Density and mean nearest-neighbour distance of crystals of space group P2_13

This table gives density and mean nearest-neighbour distance for 6 crystals of space group P2_13. Calculations done in SIESTA at the vdW-DF-cx level. Not computed: mean atomic mass. It is fixed by the formula.

| crystal | density (g/cm³) | mean atomic mass (u) | mean nearest-neighbour distance (Å) |
|---|---|---|---|
| TaGe | 12.60 | 126.8 | 2.5991 |
| PtSi | 12.31 | 111.6 | 2.4661 |
| MoGe | 9.06 | 84.3 | 2.5064 |
| CoGe | 8.96 | 65.8 | 2.3831 |
| RuSi | 8.14 | 64.6 | 2.3984 |
| CoSi | 6.70 | 43.5 | 2.3171 |

Where the density is higher, the mean nearest-neighbour distance is mostly larger as well. PtSi and MoGe go against this. Density: 12.31 g/cm³ for PtSi, 9.06 g/cm³ for MoGe. Mean nearest-neighbour distance: 2.4661 Å for PtSi, 2.5064 Å for MoGe. So PtSi has the higher density but the smaller mean nearest-neighbour distance. Largest value of mean nearest-neighbour distance is for TaGe (2.5991 Å). Smallest is for CoSi (2.3171 Å).